# Minimum direct gaps of crystals that contain sulfur

For 6 crystals that contain sulfur, minimum direct gaps were calculated with AM05 using Elk 10.4.9 and are tabulated below. All calculations used structures relaxed earlier with PBE+D3(BJ). The formula alone gives the mean atomic mass. It is not a calculated result.

| crystal | mean atomic mass (u) | minimum direct gap (eV) |
|---|---|---|
| TiSnS4 (P-3m1) | 49 | 0.49 |
| ZrSeS (P3m1) | 67 | 1.17 |
| SnSeS (P3m1) | 77 | 1.19 |
| Sc2SeS2 (P-3m1) | 47 | 1.57 |
| HfS2 (CdI2 type) | 81 | 1.72 |
| WS2 (R3m) | 83 | 1.91 |

Minimum direct gap and mean atomic mass tend to rise together. The trend does not hold for Sc2SeS2 and ZrSeS. Sc2SeS2 has the larger minimum direct gap, 1.57 eV against 1.17 eV, but its mean atomic mass is lower, 47 u against 67 u. WS2 has the largest minimum direct gap (1.91 eV), TiSnS4 the smallest minimum direct gap (0.49 eV).